UPET 0.3.1 calculations with PET-OMat-S supplied the lattice parameter b and density of the 8 crystals of space group P2/m that contain sulfur tabulated below.

<table>
<tr><th>crystal</th><th>b (Å)</th><th>density (g/cm³)</th></tr>
<tr><td>NaCr2S4</td><td>3.46</td><td>3.02</td></tr>
<tr><td>NaCrTeS4</td><td>3.70</td><td>3.28</td></tr>
<tr><td>NaNbCrS4</td><td>3.46</td><td>3.36</td></tr>
<tr><td>Li2ZrNiS4</td><td>3.49</td><td>3.52</td></tr>
<tr><td>Li2HfNiS4</td><td>3.48</td><td>4.60</td></tr>
<tr><td>Ge2Sn4Se3S3</td><td>4.10</td><td>5.34</td></tr>
<tr><td>Cd4TeSe2S</td><td>4.05</td><td>6.25</td></tr>
<tr><td>PdPtTe2S2</td><td>3.79</td><td>7.51</td></tr>
</table>

Crystals with a larger lattice parameter b tend to have a higher density as well. Against the trend, NaCrTeS4 combines a larger lattice parameter b than Li2HfNiS4 (3.70 Å versus 3.48 Å) with a lower density (3.28 g/cm³ versus 4.60 g/cm³).

Whether each of these crystals can actually be made is not shown by such calculations. Some of them exist only on paper.